Here we have 15 crystals of three elements, and for each one the bulk modulus, elastic constant C44, shear modulus and longitudinal speed of sound were calculated with PBE, using CP2K.

| crystal | bulk modulus (GPa) | C44 (GPa) | shear modulus (GPa) | longitudinal speed of sound (km/s) |
|---|---|---|---|---|
| HfNbN2 (P-6m2) | 271.0 | 132 | 170.1 | 6.8 |
| NiPtRu2 (P4mm) | 260.6 | 157 | 140.3 | 5.7 |
| Co3IrSi4 (R3) | 223.2 | 96 | 97.0 | 6.4 |
| NbCuO3 (R-3c) | 205.5 | 60 | 47.2 | 6.7 |
| SiCO4 (F-43m) | 173.8 | 95 | 67.3 | 11.2 |
| NbRuSb (half-Heusler) | 166.6 | 63 | 65.2 | 5.4 |
| Al3RhN (Pm-3m) | 163.3 | 69 | 43.4 | 6.4 |
| TiCoSb (half-Heusler) | 141.0 | 64 | 72.0 | 5.7 |
| ScPtSb (half-Heusler) | 112.2 | 61 | 53.9 | 4.5 |
| SrPbO3 (cubic perovskite) | 99.5 | 48 | 61.3 | 5.0 |
| Sc4Al3Ru (Im-3m) | 93.3 | 93 | 56.3 | 6.4 |
| Sc3CdC (Pm-3m) | 92.8 | 63 | 52.2 | 6.0 |
| Al2InBi3 (P3m1) | 36.2 | 17 | 18.5 | 3.1 |
| Rb2SeBr6 (Fm-3m) | 10.0 | 7 | 5.5 | 2.1 |
| Rb2TeBr6 (Fm-3m) | 9.5 | 6 | 4.8 | 2.1 |

The elastic constant C44 of Co3IrSi4 is 96 GPa and that of SiCO4 is 95 GPa, about the same. Their longitudinal speeds of sound, though, come out quite different: 6.4 km/s and 11.2 km/s. Looking across the table, a higher elastic constant C44 tends to come with a higher longitudinal speed of sound. An exception is NiPtRu2: its elastic constant C44 is higher than that of NbCuO3 (157 GPa against 60 GPa), yet its longitudinal speed of sound is lower (5.7 km/s against 6.7 km/s). If you split the table, the 3 crystals that contain oxygen come to a mean longitudinal speed of sound of 7.6 km/s, and the rest to 5.0 km/s.